### Mean nearest-neighbour distance, net spin moment per atom and formation energy of crystals that contain silicon

For 12 crystals that contain silicon, the mean nearest-neighbour distance, net spin moment per atom and formation energy given below were obtained from r2SCAN calculations performed with VASP.

```
crystal      structure  mean nearest-neighbour distance (Å)  net moment per atom (μB)  formation energy (eV/atom)
TiWSi2O8          Imm2                                 1.79                      0.03                       -2.67
Cu3Si4O12         Im-3                                 1.81                      0.05                       -1.96
Cu2SiO4          I-42m                                 1.73                      0.29                       -1.64
Hf6VSiC4         P-6m2                                 2.37                      0.12                       -0.83
Nb3Co3Si2Ge        P-6                                 2.45                      0.25                       -0.53
Ta6VSiC4         P-6m2                                 2.29                      0.19                       -0.53
SrEuSi4          I-4m2                                 2.59                      1.14                       -0.49
Mn5SiB2         I4/mcm                                 2.13                      1.22                       -0.35
Mn5FeSi2          Amm2                                 2.52                      2.20                       -0.17
CoAg2SiTe4         I-4                                 2.61                      0.38                       -0.11
Cr5AlSi4        P4/mmm                                 2.50                      1.03                       -0.02
TiSi2         fluorite                                 2.57                      0.25                        0.18
```

Crystals with a larger net spin moment per atom tend to have a higher formation energy as well. An exception is SrEuSi4: its net spin moment per atom (1.14 μB) is larger than that of TiSi2 (0.25 μB), yet its formation energy (-0.49 eV/atom) is lower than that of TiSi2 (0.18 eV/atom). The trend is also broken by Cu2SiO4 relative to Ta6VSiC4: despite a larger net spin moment per atom (0.29 μB versus 0.19 μB), Cu2SiO4 shows a formation energy of -1.64 eV/atom, which is lower than the -0.53 eV/atom of Ta6VSiC4. For the 3 crystals that contain oxygen, the mean net spin moment per atom amounts to 0.12 μB. The remaining crystals average 0.75 μB. The net spin moment per atom ranges from 0.03 μB for TiWSi2O8 to 2.20 μB for Mn5FeSi2.